**The minimum direct gaps of crystals of two elements**

The 10 crystals of two elements in the table below are compared by their minimum direct gaps, which were computed with PySCF 2.15.1 at the LDA level. The geometries were not relaxed as part of these calculations, but had been relaxed beforehand with r2SCAN+D3(BJ). It should be said that the mean atomic mass does not come from the calculations but simply from the formula of each crystal.

```
crystal  structure  minimum direct gap (eV)  mean atomic mass (u)
GeC       P6_3/mmc                    1.333                  42.3
SiBr4        P-43m                    3.358                  69.5
HfS2          Pa-3                    0.448                  80.9
MoSe2     P6_3/mmc                    1.405                  84.6
HgI2        Cmc2_1                    2.056                 151.5
HgBr2       Cmc2_1                    2.099                 120.1
IrBr3         C2/m                    1.438                 108.0
SnSe2    CdI2 type                    0.885                  92.2
WS3         P4/ncc                    0.942                  70.0
PbBr4        P-43m                    0.413                 105.4
```

The minimum direct gap ranges from 0.413 eV for PbBr4, which has the smallest minimum direct gap, up to 3.358 eV for SiBr4, which has the largest minimum direct gap. In this table, the mean atomic mass and the minimum direct gap do not seem to be related in any clear way. In terms of mean atomic mass, SiBr4 and WS3 are almost the same (69.5 u against 70.0 u), whereas their minimum direct gap is clearly different (3.358 eV against 0.942 eV).